Calculations with PBE+D3(BJ) in GPAW 26.7.0 were carried out for 12 selenium-doped crystals, and the resulting distance to the site's neighbours and maximum gap near the Fermi level are tabulated below.

```json
[
  {"crystal": "Ga2CS", "crystal structure": "R3m", "defect": "Se-doped, cell of 28 atoms", "mean distance to neighbours (Å)": 2.4923, "max. gap near the Fermi level (eV)": 0.91},
  {"crystal": "GaSBr", "crystal structure": "Pmmn", "defect": "Se-doped, cell of 24 atoms", "mean distance to neighbours (Å)": 2.4955, "max. gap near the Fermi level (eV)": 0.88},
  {"crystal": "WMo3S8", "crystal structure": "Pmm2", "defect": "Se-doped, cell of 24 atoms", "mean distance to neighbours (Å)": 2.5257, "max. gap near the Fermi level (eV)": 0.75},
  {"crystal": "WMoS4", "crystal structure": "P-6m2", "defect": "Se-doped, cell of 24 atoms", "mean distance to neighbours (Å)": 2.5281, "max. gap near the Fermi level (eV)": 0.77},
  {"crystal": "Mo2TeS3", "crystal structure": "Cm", "defect": "Se-doped, cell of 24 atoms", "mean distance to neighbours (Å)": 2.5320, "max. gap near the Fermi level (eV)": 0.65},
  {"crystal": "GaP", "crystal structure": "zinc blende", "defect": "Se-doped, cell of 32 atoms", "mean distance to neighbours (Å)": 2.5413, "max. gap near the Fermi level (eV)": 1.43},
  {"crystal": "HfO2", "crystal structure": "CdI2 type", "defect": "Se-doped, cell of 27 atoms", "mean distance to neighbours (Å)": 2.6546, "max. gap near the Fermi level (eV)": 3.30},
  {"crystal": "ZrHf2S6", "crystal structure": "P-3m1", "defect": "Se-doped, cell of 36 atoms", "mean distance to neighbours (Å)": 2.6658, "max. gap near the Fermi level (eV)": 0.70},
  {"crystal": "HfSnS4", "crystal structure": "P-3m1", "defect": "Se-doped, cell of 24 atoms", "mean distance to neighbours (Å)": 2.6730, "max. gap near the Fermi level (eV)": 0.80},
  {"crystal": "SnS2", "crystal structure": "CdI2 type", "defect": "Se-doped, cell of 27 atoms", "mean distance to neighbours (Å)": 2.6897, "max. gap near the Fermi level (eV)": 1.30},
  {"crystal": "SbSBr", "crystal structure": "Pnma", "defect": "Se-doped, cell of 24 atoms", "mean distance to neighbours (Å)": 2.7226, "max. gap near the Fermi level (eV)": 1.57},
  {"crystal": "TeI", "crystal structure": "–", "defect": "Se-doped, sheet, cell of 32 atoms", "mean distance to neighbours (Å)": 2.7348, "max. gap near the Fermi level (eV)": 0.50}
]
```

No systematic connection between the maximum gap near the Fermi level and the distance to the site's neighbours can be made out from the values listed. A mean maximum gap near the Fermi level of 0.93 eV is found for the 9 crystals that contain sulfur, compared with 1.74 eV for the rest.